We calculated the electron affinity, ionisation energy and minimum direct gap of 19 films with (110) faces with PBEsol in Quantum ESPRESSO 7.5 and list the results below.

\begin{tabular}{lrrrrr}
\hline
crystal & crystal structure & film & electron affinity (eV) & ionisation energy (eV) & minimum direct gap (eV) \\
\hline
SnPb4Se5(110) & I4/mmm & 9.1 Å & 3.8 & 4.31 & 0.496 \\
InAs(110) & – & 13 Å, As at the surface & 4.3 & 4.85 & 0.538 \\
Ti3Sn3Se2S10(110) & – & 8 Å, Se at the surface & 5.5 & 6.08 & 0.556 \\
SnSe(110) & rock salt & 8.4 Å & 3.9 & 4.56 & 0.664 \\
Pb3TeSe2(110) & I4/mmm & 12.5 Å & 3.7 & 4.45 & 0.712 \\
AlSb(110) & zinc blende & 13.1 Å & 4.3 & 4.86 & 1.161 \\
InSb(110) & zinc blende & 4.6 Å & 3.8 & 4.80 & 1.320 \\
RbAuO(110) & I4/mmm & 7.0 Å & 1.8 & 3.29 & 1.529 \\
SiC(110) & zinc blende & 15.4 Å, H-capped & 3.5 & 5.07 & 1.581 \\
BaSrTe2(110) & – & 10 Å, Sr at the surface & 2.8 & 4.36 & 1.825 \\
BaS(110) & rock salt & 9.1 Å & 1.9 & 3.93 & 2.160 \\
ZnS(110) & zinc blende & 7.6 Å & 3.6 & 6.06 & 2.466 \\
KH(110) & rock salt & 15.9 Å & 0.8 & 3.41 & 2.904 \\
Cs2PtH6(110) & Fm-3m & 12.5 Å & 1.5 & 5.18 & 3.771 \\
SiO2(110) & I-42d & 10.6 Å & 4.4 & 8.17 & 3.793 \\
HfO2(110) & – & 11 Å, O at the surface & 1.9 & 5.71 & 3.930 \\
CsCl(110) & rock salt & 7.3 Å & 1.3 & 5.37 & 4.019 \\
Li2SiO3(110) & Cmc2\_1 & 9.3 Å & 1.5 & 5.82 & 4.388 \\
KF(110) & rock salt & 3.8 Å & 0.9 & 5.86 & 4.916 \\
\hline
\end{tabular}

Among these crystals, the electron affinity is largest for Ti3Sn3Se2S10(110) (5.5 eV) and smallest for KH(110) (0.8 eV). The electron affinity broadly decreases as the minimum direct gap increases across the table. One departure from this trend concerns SiO2(110) and RbAuO(110). Although the minimum direct gap of SiO2(110) is larger (3.793 eV versus 1.529 eV), its electron affinity is larger (4.4 eV versus 1.8 eV). A further exception is Li2SiO3(110), which has a larger minimum direct gap than KH(110) (4.388 eV against 2.904 eV) but a larger electron affinity (1.5 eV against 0.8 eV).